This table holds 17 crystals that contain zinc. Each row gives the volume per atom, effective electron mass and formation energy, calculated with PBE in SIESTA.

| crystal | structure | volume per atom (Å³) | electron mass (mₑ) | formation energy (eV/atom) |
|---|---|---|---|---|
| Mg3ZnO4 | Pm-3m | 9.90 | 0.27 | −2.4445 |
| ZnCr2O4 | I4_1/amd | 10.52 | 0.89 | −1.9696 |
| Mg3ZnCdO5 | P2/m | 10.62 | 0.25 | −2.2297 |
| TiZn2SnO6 | R3 | 11.34 | 0.38 | −2.0592 |
| MgZnW2O8 | P2 | 11.42 | 1.67 | −2.2327 |
| HfZnSi2O7 | C2 | 11.83 | 0.48 | −2.6792 |
| MgZn3O4 | Cm | 12.30 | 0.21 | −1.7661 |
| CaZnW2O8 | P2 | 12.51 | 2.92 | −2.3247 |
| HfZnO3 | C2/m | 12.80 | 0.41 | −2.6716 |
| Zn4GeO5 | R3m | 13.05 | 0.21 | −1.3979 |
| Zn3CdO4 | Pm | 13.40 | 0.10 | −1.3781 |
| Zn3CdO4 | P-43m | 13.51 | 0.09 | −1.3257 |
| MgZn2SnO4 | P-42m | 14.23 | 0.42 | −1.5300 |
| MgZnCd2O4 | Pm | 14.61 | 0.14 | −1.5228 |
| Mg2Zn4SeS5 | P3m1 | 21.71 | 0.18 | −1.0491 |
| Zn4Cd4TeSeS6 | Fmm2 | 24.85 | 0.12 | −0.6614 |
| MgZnSe2 | R3m | 25.34 | 0.13 | −0.9690 |

The effective electron mass ranges from 0.09 mₑ for Zn3CdO4 (P-43m) to 2.92 mₑ for CaZnW2O8. Crystals with a higher formation energy mostly have a smaller effective electron mass. An exception is ZnCr2O4 against Mg3ZnO4: ZnCr2O4 has the higher formation energy of the two (−1.9696 eV/atom against −2.4445 eV/atom), yet its effective electron mass of 0.89 mₑ is larger than that of Mg3ZnO4 (0.27 mₑ). Mg3ZnCdO5 and MgZnW2O8 match closely in formation energy, at −2.2297 eV/atom and −2.2327 eV/atom. In effective electron mass they differ clearly, with 0.25 mₑ and 1.67 mₑ. We cannot tell from these calculations whether all the crystals can be made. Some of them are so far only on paper.